Outward shift of the neighbours and maximum shift of a host atom across point defects in crystals that contain copper

For each of 19 point defects in crystals that contain copper, we calculated the outward shift of the neighbours and maximum shift of a host atom with PET-OMAD-S, using UPET 0.3.1.

| crystal | crystal structure | defect | mean outward shift of neighbours (Å) | max. shift of a host atom (Å) |
|---|---|---|---|---|
| Cu7Ir | P4/mmm | Ir vacancy, cell of 31 atoms | -0.05 | 0.1 |
| ZnCu7 | P2/m | Zn vacancy, cell of 31 atoms | -0.04 | 0.1 |
| AlCu | R-3m | Al vacancy, cell of 31 atoms | -0.03 | 0.1 |
| ZnCu3 | P-6m2 | Cu vacancy (next to 9 Cu and 3 Zn), cell of 35 atoms | -0.02 | 0.0 |
| SrCu2Sb2 | P4/nmm | Cu vacancy (4-fold site), cell of 29 atoms | -0.02 | 0.0 |
| Al4CuRu | R-3m | Ru vacancy, cell of 23 atoms | 0.00 | 0.0 |
| CuRh2S4 | spinel | Cu vacancy, cell of 27 atoms | 0.00 | 0.0 |
| ZrCuSiP | P4/nmm | Si vacancy, cell of 31 atoms | 0.00 | 0.0 |
| Hf2Cu | I4/mmm | Hf-on-Cu antisite, −0.8% biaxial strain in the (001) plane, cell of 27 atoms | 0.03 | 0.1 |
| AlInCu2O4 | P2/m | Cu vacancy (site 1 of 2), cell of 31 atoms | 0.04 | 0.2 |
| Li2Cu2TeSe | P4mm | Te-on-Se antisite, cell of 24 atoms | 0.07 | 0.3 |
| ZnCu2SiSe4 | I-4 | Zn-on-Si antisite, cell of 32 atoms | 0.09 | 0.1 |
| Ga4InCu3O8 | Pmm2 | In-on-Ga antisite (site 1 of 2), cell of 32 atoms | 0.11 | 0.1 |
| Zn2GaCuS4 | I-42m | Ga-on-Cu antisite, cell of 32 atoms | 0.13 | 0.3 |
| SrCuP | P6_3/mmc | P vacancy, cell of 23 atoms | 0.23 | 0.2 |
| SrCu2Ge2 | I4/mmm | Ge vacancy, cell of 24 atoms | 0.29 | 0.4 |
| ZnCuS2 | P-4m2 | S vacancy, cell of 31 atoms | 0.55 | 0.5 |
| CdCu3S4 | P3m1 | S vacancy (site 4 of 4), cell of 31 atoms | 0.55 | 0.6 |
| Cu4I3Cl | P-43m | I vacancy, cell of 31 atoms | 2.01 | 2.0 |

The I vacancy in Cu4I3Cl has the largest outward shift of the neighbours in the set, at 2.01 Å, while the smallest outward shift of the neighbours belongs to the Ir vacancy in Cu7Ir, at -0.05 Å. Crystals with a larger outward shift of the neighbours tend to have a larger maximum shift of a host atom as well, though not without exceptions. The Ru vacancy in Al4CuRu goes against the trend when set beside the Ir vacancy in Cu7Ir. Its outward shift of the neighbours is larger, 0.00 Å against -0.05 Å, while its maximum shift of a host atom is smaller, 0.0 Å against 0.1 Å.